In the table, calculated values of the density, longitudinal speed of sound and transverse speed of sound are given for 12 crystals that contain antimony. The calculations were performed with UPET at the PET-OMat-S level.

<table>
<tr><th>crystal</th><th>density (g/cm³)</th><th>longitudinal speed of sound (km/s)</th><th>transverse speed of sound (km/s)</th></tr>
<tr><td>Al4SbAs3 (Pmm2)</td><td>3.76</td><td>5.43</td><td>3.12</td></tr>
<tr><td>Al6SbN5 (Cm)</td><td>3.76</td><td>7.02</td><td>4.16</td></tr>
<tr><td>Al2GaSbAs2 (P3m1)</td><td>4.24</td><td>4.84</td><td>2.78</td></tr>
<tr><td>AlGaSbAs (R3m)</td><td>4.56</td><td>4.55</td><td>2.62</td></tr>
<tr><td>GaAlSb2 (R3m)</td><td>4.69</td><td>4.30</td><td>2.49</td></tr>
<tr><td>Ga4SbAs2P (P-42m)</td><td>4.92</td><td>4.67</td><td>2.76</td></tr>
<tr><td>AlIn2SbAs2 (Imm2)</td><td>4.92</td><td>4.12</td><td>2.30</td></tr>
<tr><td>Ga4Sb2AsP (P-42m)</td><td>5.00</td><td>4.44</td><td>2.62</td></tr>
<tr><td>In5Sb2As2P (R3m)</td><td>5.23</td><td>3.69</td><td>2.01</td></tr>
<tr><td>InB2Sb2As (Imm2)</td><td>5.88</td><td>4.84</td><td>2.84</td></tr>
<tr><td>TlSbTe2 (R-3m)</td><td>6.90</td><td>2.56</td><td>1.37</td></tr>
<tr><td>ZnNiSb2 (P-3m1)</td><td>7.54</td><td>3.82</td><td>1.95</td></tr>
</table>

The 6 crystals that contain aluminium have a mean density of 4.32 g/cm³, while the mean for the others is 5.91 g/cm³. A tendency is observed for the longitudinal speed of sound to be lower where the density is higher. A departure from this tendency is seen for InB2Sb2As and GaAlSb2. Although the density of InB2Sb2As (5.88 g/cm³) is higher than that of GaAlSb2 (4.69 g/cm³), its longitudinal speed of sound is higher, at 4.84 km/s against 4.30 km/s.